## Computed basal-plane product of resistivity and mean free path, basal-plane Drude plasma energy and Fermi velocity of crystals of space group P4/mmm

This table gives the basal-plane product of resistivity and mean free path, basal-plane Drude plasma energy and Fermi velocity of 6 crystals of space group P4/mmm. The values are results of calculations with PBE in FLEUR MaX-R8.1. The geometries were not relaxed with the same method. They had been relaxed with PBEsol in advance. Unlike the other columns, the mean atomic mass requires no calculation. The formula determines it.

```
crystal  basal-plane product of resistivity and mean free path (×10⁻¹⁶ Ω m²)  basal-plane Drude plasma energy (eV)  mean atomic mass (u)  mean Fermi velocity (×10⁵ m/s)
TiAl                                                                     8.1                                   5.1                  37.4                            3.76
ZnPt                                                                    12.6                                   6.8                 130.2                           11.73
AuPt                                                                     6.9                                   7.2                 196.0                            5.16
NbRh                                                                     5.7                                   7.7                  97.9                            6.21
NbIr                                                                     5.6                                   8.0                 142.6                            6.24
AgAu                                                                     9.1                                   8.5                 152.4                           12.06
```

- Crystals with a higher Fermi velocity tend to have a higher basal-plane Drude plasma energy as well. The rule is not strict.
- Not every pair follows this. ZnPt has a Fermi velocity of 11.73 ×10⁵ m/s, and NbRh one of 6.21 ×10⁵ m/s. The basal-plane Drude plasma energy of ZnPt is lower, however, at 6.8 eV compared with 7.7 eV.
- At the top of the range lies AgAu, with a basal-plane Drude plasma energy of 8.5 eV. At the bottom lies TiAl, with 5.1 eV.